## Results for films that contain molybdenum: surface energy and mean nearest-neighbour distance

For each of 10 films that contain molybdenum, the workflow calculated the surface energy and mean nearest-neighbour distance with PET-OMat-S, using UPET. The results are collected in the following table.

```
crystal          crystal structure   film  surface energy (J/m²)  mean nearest-neighbour distance (Å)
NbWMo(010)                    Fmm2  9.1 Å                   2.74                                2.714
WMo3(110)                   P4/mmm  6.7 Å                   2.93                                2.670
NbW2Mo3(010)                  Cmm2  4.5 Å                   2.71                                2.583
FeMo2(001)                    Fmmm  6.4 Å                   2.97                                2.566
MoAs2(010)                    C2/m  6.6 Å                   1.30                                2.560
MoSi2(110)                  I4/mmm  9.1 Å                   1.97                                2.552
TiNi4Mo(110)                  C2/m  5.0 Å                   2.52                                2.417
NiMoSi(110)           half-Heusler  4.0 Å                   1.65                                2.343
Ti3MoN2(010)                  Imm2  8.3 Å                   1.79                                2.015
SrMoSnO6(11-20)               P312  8.0 Å                   0.76                                1.950
```

The two properties tend to move together: where the mean nearest-neighbour distance is larger, the surface energy is usually higher too. Not every pair fits the tendency. The mean nearest-neighbour distance of NbWMo(010) (2.714 Å) is larger than that of FeMo2(001) (2.566 Å), but the surface energy of NbWMo(010), 2.74 J/m², is lower than the 2.97 J/m² found for FeMo2(001).

Another case that does not follow the tendency involves MoAs2(010) and TiNi4Mo(110). The mean nearest-neighbour distance of MoAs2(010) is larger (2.560 Å against 2.417 Å), but its surface energy of 1.30 J/m² is lower than that of TiNi4Mo(110), which is 2.52 J/m². Looking at the surface energy column, FeMo2(001) stands at the top with 2.97 J/m², whereas SrMoSnO6(11-20), at 0.76 J/m², has the lowest surface energy of the table. Although the mean nearest-neighbour distance of NbW2Mo3(010) (2.583 Å) is close to that of MoAs2(010) (2.560 Å), their surface energy differs clearly, at 2.71 J/m² against 1.30 J/m².